Crystals of space group Fm-3c compared by volume per atom and density

Below are 8 crystals of space group Fm-3c. For each, the table gives volume per atom and density, calculated with PBEsol in VASP 6.6.1.

| crystal | volume per atom (Å³) | density (g/cm³) |
|---|---|---|
| MgZn13 | 15.397 | 6.73 |
| LiZn13 | 15.428 | 6.59 |
| NaZn13 | 15.580 | 6.65 |
| SrZn13 | 15.584 | 7.14 |
| KZn13 | 15.860 | 6.65 |
| NaCd13 | 22.826 | 7.71 |
| KCd13 | 23.005 | 7.74 |
| CsCd13 | 23.383 | 8.09 |

At the top of the range is CsCd13, with the largest volume per atom: 23.383 Å³. At the bottom is MgZn13, with 15.397 Å³. As a rule, a larger volume per atom goes with a higher density. Some crystals may not follow it. Take NaZn13 and MgZn13. NaZn13 has the larger volume per atom, 15.580 Å³ against 15.397 Å³. But its density is lower, 6.65 g/cm³ against 6.73 g/cm³. Density is the mean atomic mass divided by the volume per atom. With mass in u and volume in Å³, multiply by 1.6605 to get g/cm³. Split the table in two. The 3 crystals that contain cadmium average 23.071 Å³ in volume per atom, the others 15.570 Å³.